### Calculated bulk modulus, volume per atom, formation energy and shear modulus of crystals of space group Pm

For 7 crystals of space group Pm, the bulk modulus, volume per atom, formation energy and shear modulus were calculated with UPET at the PET-OMAD-S level and are given in the table. These results do not indicate whether every listed crystal can be made. Some of the crystals exist only on paper.

\begin{tabular}{lrrrr}
\hline
crystal & bulk modulus (GPa) & volume per atom (Å³) & formation energy (eV/atom) & shear modulus (GPa) \\
\hline
Mg3CdTe4 & 36.58 & 33.567 & -0.7129 & 12 \\
La3Lu4ScS12 & 57.79 & 22.904 & -1.9205 & 17 \\
AlGaIn5BP8 & 72.98 & 22.075 & -0.1694 & 35 \\
AlB5Sb3N3 & 75.92 & 14.887 & 0.1599 & 30 \\
ZrTiMo2Si4 & 175.84 & 14.723 & -0.6261 & 98 \\
TaNb2CN2 & 278.29 & 11.490 & -0.9645 & 153 \\
Al2GaB5N8 & 272.69 & 7.680 & -0.9557 & 172 \\
\hline
\end{tabular}

TaNb2CN2 has the highest bulk modulus (278.29 GPa) and Mg3CdTe4 the lowest (36.58 GPa). There is a tendency for the bulk modulus to be lower in crystals whose volume per atom is larger. This does not hold for TaNb2CN2 and Al2GaB5N8: TaNb2CN2 has the larger volume per atom of the two, 11.490 Å³ compared with 7.680 Å³, while its bulk modulus of 278.29 GPa is higher than the 272.69 GPa of Al2GaB5N8. Although AlB5Sb3N3 and ZrTiMo2Si4 are close in volume per atom, at 14.887 Å³ and 14.723 Å³, their bulk modulus values of 75.92 GPa and 175.84 GPa are clearly different.